For 11 crystals that contain selenium, the table gives the density, mean nearest-neighbour distance and band gap calculated with r2SCAN in VASP. Mean atomic masses in the table follow from the formulas and are not results of the calculations.

| crystal | structure | density (g/cm³) | mean nearest-neighbour distance (Å) | band gap (eV) | mean atomic mass (u) |
|---|---|---|---|---|---|
| Na3AsSe4 | I-43m | 3.83 | 2.589 | 0.923 | 57 |
| Al3AsSe3 | R3m | 3.98 | 2.576 | 0.000 | 56 |
| Al3GaSe6 | Cm | 4.66 | 2.429 | 1.381 | 62 |
| BeSe | rock salt | 4.92 | 2.458 | 0.301 | 44 |
| Zn2SeS | R-3m | 5.74 | 2.578 | 0.000 | 60 |
| Cu4SeS | Amm2 | 5.93 | 2.243 | 0.000 | 61 |
| GaIn3Tl4Se8 | P-42m | 6.82 | 2.761 | 0.992 | 116 |
| InBiSe2 | R-3m | 6.96 | 3.026 | 0.000 | 120 |
| Lu2Se3 | R-3c | 7.18 | 2.775 | 2.402 | 117 |
| SnPb3Te2Se2 | Pmmm | 7.53 | 3.152 | 0.000 | 144 |
| Ag2Se | P2_1/c | 7.65 | 2.663 | 0.000 | 98 |

With 7.65 g/cm³, Ag2Se has the highest density listed, while Na3AsSe4 has the lowest at 3.83 g/cm³. As a rule, a higher mean atomic mass goes with a higher density in this table, though not in every case. One exception is InBiSe2: its mean atomic mass is higher than that of Ag2Se (120 u against 98 u), yet its density is lower (6.96 g/cm³ against 7.65 g/cm³). InBiSe2 has heavier atoms than Ag2Se, yet it is less dense. The reason is the volume per atom, 28.73 Å³ for InBiSe2 against 21.31 Å³ for Ag2Se, since density equals mean atomic mass over volume per atom.